With TPSS in VASP, the volume per atom, formation energy and band gap were calculated for 14 crystals of space group P-4m2. The results are listed in the table. No calculation gives the mean atomic mass. It is read from the formula.

| crystal | volume per atom (Å³) | formation energy (eV/atom) | band gap (eV) | mean atomic mass (u) |
|---|---|---|---|---|
| AlPN2 | 10.79 | -0.040 | 0.000 | 21.49 |
| KYMgN2 | 22.03 | -0.686 | 1.111 | 36.06 |
| ZrGeO4 | 10.76 | -2.352 | 0.986 | 37.98 |
| YGaN2 | 14.84 | -0.815 | 0.385 | 46.66 |
| ScInN2 | 15.30 | -0.768 | 1.154 | 46.95 |
| HfTiN2F2 | 10.71 | -2.101 | 2.281 | 48.73 |
| Si3Sn | 23.69 | 0.140 | 0.226 | 50.74 |
| ZrHfO4 | 11.18 | -3.532 | 4.359 | 55.62 |
| HfMoN2F2 | 11.05 | -1.529 | 0.228 | 56.74 |
| HfSnN2F2 | 11.94 | -1.628 | 1.621 | 60.53 |
| SiSn2C | 21.75 | 0.616 | 0.000 | 69.38 |
| AlInSbP | 27.70 | -0.181 | 0.245 | 73.63 |
| SiGeSn2 | 28.67 | 0.096 | 0.000 | 84.53 |
| In2SbAs | 32.50 | -0.118 | 0.000 | 106.58 |

On the whole, the volume per atom is larger in crystals whose formation energy is higher. The trend is not without exceptions. Against this tendency, the volume per atom of AlPN2 (10.79 Å³) is smaller than that of YGaN2 (14.84 Å³), although AlPN2 has a higher formation energy (-0.040 eV/atom against -0.815 eV/atom).

The tendency is likewise broken by SiSn2C and In2SbAs. For SiSn2C, a formation energy of 0.616 eV/atom is obtained. For In2SbAs, -0.118 eV/atom is obtained. So SiSn2C has the higher formation energy. Its volume per atom of 21.75 Å³ is still smaller than that of In2SbAs (32.50 Å³). Of these crystals, 4 contain hafnium. Their mean volume per atom is 11.22 Å³. For the others, it is 20.80 Å³.